### Computed ionisation energy, band gap and electron affinity of films that contain aluminium

What follows is a table of 12 films that contain aluminium with their ionisation energy, band gap and electron affinity. None of the values is measured. All were calculated at the RPBE level using GPAW. The structures used here were not relaxed with the same method. They had been relaxed earlier with PBE.

| crystal | crystal structure | film | ionisation energy (eV) | band gap (eV) | electron affinity (eV) |
|---|---|---|---|---|---|
| AlIn2AsP2(11-20) | P3m1 | 6.2 Å | 5.11 | 0.73 | 4.380 |
| Al3Sb2P(100) | I-4m2 | 10.6 Å | 4.76 | 0.45 | 4.306 |
| InAlN2(11-20) | – | 7 Å, Al at the surface | 5.34 | 1.10 | 4.242 |
| Al5GaAs4P2(010) | Cm | 18.0 Å | 5.11 | 1.05 | 4.060 |
| AlAs(110) | zinc blende | 16.2 Å | 5.12 | 1.08 | 4.036 |
| AlCuTe2(110) | I-42d | 10.8 Å | 4.96 | 0.99 | 3.968 |
| Al2PN(11-20) | R3m | 6.9 Å | 5.22 | 1.43 | 3.790 |
| GaAlSb2(11-20) | P3m1 | 11.0 Å | 4.78 | 0.99 | 3.786 |
| GaAlN2(11-20) | P3m1 | 4.8 Å | 5.30 | 1.58 | 3.713 |
| Al3AsP2(100) | Pmn2_1 | 3.9 Å | 5.85 | 2.21 | 3.638 |
| Al2Ga2AsP3(010) | Cm | 3.9 Å | 5.74 | 2.11 | 3.632 |
| AlGaB2N4(11-20) | P3m1 | 4.3 Å | 4.82 | 1.57 | 3.248 |

As a rule, though not a strict one, the crystals with a larger electron affinity are those with a smaller band gap. The tendency does not always hold. For InAlN2(11-20) the electron affinity is 4.242 eV, for GaAlSb2(11-20) it is 3.786 eV. The band gap of InAlN2(11-20) is 1.10 eV, which is larger than the 0.99 eV of GaAlSb2(11-20). The largest band gap in the table belongs to Al3AsP2(100), at 2.21 eV, and the smallest to Al3Sb2P(100), at 0.45 eV.